The table lists the density and volume per atom of 14 crystals of space group Pmm2. All values were calculated with PBE in the unnamed code.

```
crystal      density (g/cm³)  volume per atom (Å³)
Al4As3P                  3.3                 22.80
AlGaAsP                  3.8                 22.18
InAg6Sn                  9.2                 19.82
Zn2Cd4PdPt              10.2                 17.90
ZrHf4Ta3Si8              9.6                 17.04
TaNb3P4                  7.6                 15.99
CoPtIrRuSi8              7.2                 14.93
Ir2SiGe                 13.9                 14.51
WMoO6                    5.4                 14.49
Sc3InN4                  4.6                 13.92
RhRu11                  12.2                 13.78
NbAlPb2O6                8.3                 12.68
CoNiCuRh                 9.7                 12.21
ScAlIn2N4                6.4                 11.58
```

At the top of the range in volume per atom stands Al4As3P, with 22.80 Å³. At the bottom stands ScAlIn2N4, with 11.58 Å³. The density and the volume per atom are not related in any clear way here. Density follows from the mean atomic mass and the volume per atom. The mass is divided by the volume. When u and Å³ are the units, multiplication by 1.6605 yields g/cm³. A mean volume per atom of 20.32 Å³ is obtained for the 3 crystals that contain phosphorus. The remaining crystals give 14.81 Å³.

The calculations leave open whether all of these crystals can be made. Some are known only on paper.